## Table of lattice parameter a and formation energy for crystals of space group P2 that contain nickel

The lattice parameter a and formation energy of 8 crystals of space group P2 that contain nickel follow. They were calculated with MACE 0.3.16, using MACE-MPA-0. Mean atomic mass comes from the chemical formula alone, not from the calculations.

```
crystal       mean atomic mass (u)   a (Å)  formation energy (eV/atom)
Co4NiCu3                     60.63  4.3589                      0.1067
Co2NiCu3Ir2                  93.95  4.5144                      0.1113
NiCu3Ir4                    127.28  4.5902                      0.1015
Mg6CoNi2                     35.79  5.1636                     −0.0923
NiPt                        126.89  4.5857                     −0.0579
ZrHfCo3NiSi4                 61.75  5.3046                     −0.7851
ZrHfCoNi3Si4                 61.71  5.2932                     −0.7923
Ti2Al5Ni                     36.17  4.8010                     −0.2470
```

The lattice parameter a is largest for ZrHfCo3NiSi4, 5.3046 Å, and smallest for Co4NiCu3, 4.3589 Å. As a rule, the lattice parameter a is smaller where the formation energy is higher. The rule is not strict. Compare Co2NiCu3Ir2 and Co4NiCu3. The formation energy of Co2NiCu3Ir2 is higher: 0.1113 eV/atom against 0.1067 eV/atom. But its lattice parameter a is larger: 4.5144 Å against 4.3589 Å. Some of these crystals exist only as calculations. Whether all of them can be made is not shown here.